## Calculated volume per atom and density of states near the Fermi level of crystals of space group P2/m that contain molybdenum

The following table holds calculated values. It gives the volume per atom and density of states near the Fermi level for 9 crystals of space group P2/m that contain molybdenum. The calculations used PBE in VASP.

```
crystal  volume per atom (Å³)  DOS within 0.2 eV of the Fermi level (states/eV per atom)
TiMo3N4                  10.0                                                      0.449
HfMo3N4                  10.5                                                      0.452
ZrMo3N4                  10.6                                                      0.457
NbWMo2                   16.4                                                      0.469
NbMo3N4                  10.3                                                      0.492
WMoN                     12.2                                                      0.566
TiNbMo4                  16.1                                                      0.777
RuMo7                    15.6                                                      0.911
TiNbMo2                  16.4                                                      1.191
```

No crystal in the table has a density of states near the Fermi level above that of TiNbMo2, which is 1.191 states/eV per atom. None has a density of states near the Fermi level below that of TiMo3N4, which is 0.449 states/eV per atom. The table shows a tendency. The density of states near the Fermi level mostly grows with the volume per atom.

NbWMo2 and RuMo7 go against this tendency. The volume per atom of NbWMo2 is larger, at 16.4 Å³ against 15.6 Å³. Yet its density of states near the Fermi level is lower, at 0.469 states/eV per atom against 0.911 states/eV per atom. The mean density of states near the Fermi level is 0.483 states/eV per atom for the 5 crystals that contain nitrogen. It is 0.837 states/eV per atom for all other crystals. In the series TiMo3N4 0.449 states/eV per atom, ZrMo3N4 0.457 states/eV per atom, HfMo3N4 0.452 states/eV per atom, one element is replaced by the next one down its group. The density of states near the Fermi level shows no steady trend along the series.

PBE tends to overestimate volumes slightly. The densities it gives are thus slightly low.